The table below lists the density of states near the Fermi level and mean nearest-neighbour distance of 17 crystals that contain tin, all of which were calculated with rev-vdW-DF2 in VASP 6.6.1.

```
crystal             DOS within 0.2 eV of the Fermi level (states/eV per atom)  mean nearest-neighbour distance (Å)
MoSnTe4 (P-6m2)                                                         0.379                                2.912
Sc2SnTe4 (R3m)                                                          0.221                                2.900
ReSnTe2S2 (P3m1)                                                        0.751                                2.831
SnPbSe3 (R3m)                                                           0.286                                2.815
VSnTe3Se (P3m1)                                                         0.503                                2.813
CuSn (NiAs type)                                                        0.473                                2.775
Pt2Sn (I4/mmm)                                                          0.359                                2.719
Ag2SnPbS5 (P3m1)                                                        0.596                                2.647
PtWSnSe6 (P3m1)                                                         0.204                                2.606
CrMoSnSe6 (P3m1)                                                        0.431                                2.591
PtSnSe4 (P2/m)                                                          0.095                                2.578
MoSnSe2S2 (P2/m)                                                        0.574                                2.509
Nb3Ir3Si2GeSn (Pm)                                                      0.655                                2.506
WSnS4 (P3m1)                                                            0.230                                2.500
MoSnS4 (C2/m)                                                           0.422                                2.447
HfGeSnC (P3m1)                                                          0.571                                2.351
ZnSnO2 (P-6m2)                                                          0.157                                2.045
```

At 0.751 states/eV per atom, the density of states near the Fermi level of ReSnTe2S2 is the highest in the table, whereas PtSnSe4 has the lowest density of states near the Fermi level, with 0.095 states/eV per atom. For these crystals, the mean nearest-neighbour distance and the density of states near the Fermi level vary without any clear connection to each other. The crystals MoSnSe2S2 and WSnS4 show that a similar mean nearest-neighbour distance does not mean a similar density of states near the Fermi level, since their mean nearest-neighbour distance values are 2.509 Å and 2.500 Å but their density of states near the Fermi level values are 0.574 states/eV per atom and 0.230 states/eV per atom.